### Table of maximum shift of a host atom and outward shift of the neighbours for point defects in crystals that contain gallium

This table holds calculated maximum shift of a host atom and outward shift of the neighbours for 10 point defects in crystals that contain gallium. The method was LDA, run in CP2K.

| crystal | crystal structure | defect | max. shift of a host atom (Å) | mean outward shift of neighbours (Å) |
|---|---|---|---|---|
| Ga3AlAs4 | P3m1 | Al-on-Ga antisite (site 1 of 3), cell of 32 atoms | 0.004 | 0.0 |
| Al2Ga2Sb3As | Pm | Ga-on-Sb antisite (site 1 of 3), cell of 32 atoms | 0.218 | −0.1 |
| GaCuSe2 | I-42d | Ga-on-Cu antisite, cell of 32 atoms | 0.124 | 0.1 |
| GaIn3Sb4 | I-42m | In vacancy (site 2 of 2), cell of 39 atoms | 0.462 | −0.5 |
| GaAlAs2 | Cm | As vacancy (site 1 of 4), cell of 35 atoms | 0.430 | −0.3 |
| GaP | zinc blende | Ga vacancy, cell of 31 atoms | 0.161 | −0.2 |
| Ga3InTeSe3 | P3m1 | In-on-Te antisite, cell of 32 atoms | 0.184 | −0.2 |
| Ga2AsP | P-4m2 | Ga-on-P antisite, cell of 32 atoms | 0.079 | 0.1 |
| AlGaIn2As4 | R3m | Ga-on-As antisite (next to 1 Al and 3 In), cell of 32 atoms | 0.134 | 0.0 |
| Ga5InSb4As2 | P3m1 | As vacancy (next to 1 Ga and 3 In), cell of 35 atoms | 0.526 | −0.5 |

Split the table in two. The 3 crystals that contain antimony average −0.4 Å in outward shift of the neighbours. The others average −0.1 Å. Where the outward shift of the neighbours is larger, the maximum shift of a host atom is mostly smaller. The Ga-on-Cu antisite in GaCuSe2 and the Al-on-Ga antisite in Ga3AlAs4 break the tendency. With 0.1 Å, the outward shift of the neighbours of the Ga-on-Cu antisite in GaCuSe2 is larger than the 0.0 Å of the Al-on-Ga antisite in Ga3AlAs4. Its maximum shift of a host atom, 0.124 Å, is larger than the 0.004 Å of the Al-on-Ga antisite in Ga3AlAs4.